# Density of states near the Fermi level and Fermi velocity for a set of crystals that contain iridium

The table below lists the density of states near the Fermi level and Fermi velocity of 12 crystals that contain iridium, calculated with WC in FLEUR. Prior to these calculations, the geometries were relaxed using another method, PBEsol. The column with the mean atomic mass is derived from the formula, not from the calculated results.

```
crystal    structure  mean atomic mass (u)  DOS within 0.2 eV of the Fermi level (states/eV per atom)  mean Fermi velocity (×10⁵ m/s)
IrW        CsCl type                 188.0                                                      1.605                             4.5
NiIr3         P4/mmm                 158.8                                                      1.108                             4.1
CoIr2      CdI2 type                 147.8                                                      1.080                             4.6
CoIr            P3m1                 125.6                                                      1.071                             3.5
GdIr3     Cu3Au type                 183.5                                                      1.015                             4.3
Cu2RhIr         P3m1                 105.6                                                      0.932                             3.7
IrRu2      CdI2 type                 131.5                                                      0.909                             6.1
ZnIr       CsCl type                 128.8                                                      0.901                             4.7
Ti2CuIr       P4/mmm                  87.9                                                      0.896                             2.1
Ag2RhIr         P3m1                 127.7                                                      0.892                             3.9
TiAlAgIr       F-43m                  93.7                                                      0.850                             2.8
NbAlIr2       P4/mmm                 126.1                                                      0.461                             6.7
```

Density of states near the Fermi level and mean atomic mass follow each other loosely: the crystals with a higher density of states near the Fermi level are mostly those with a higher mean atomic mass. An exception is found for CoIr and IrRu2: CoIr has the higher density of states near the Fermi level of the two (1.071 states/eV per atom against 0.909 states/eV per atom), yet its mean atomic mass is lower (125.6 u against 131.5 u). A further exception is found for Cu2RhIr and Ag2RhIr: Cu2RhIr has the higher density of states near the Fermi level of the two (0.932 states/eV per atom against 0.892 states/eV per atom), yet its mean atomic mass is lower (105.6 u against 127.7 u). Of all entries, IrW has the highest density of states near the Fermi level, at 1.605 states/eV per atom, while NbAlIr2 has the lowest density of states near the Fermi level, at 0.461 states/eV per atom. A pair with nearly identical density of states near the Fermi level is ZnIr and Ti2CuIr, at 0.901 states/eV per atom and 0.896 states/eV per atom. Their values of mean atomic mass, 128.8 u and 87.9 u, are quite different.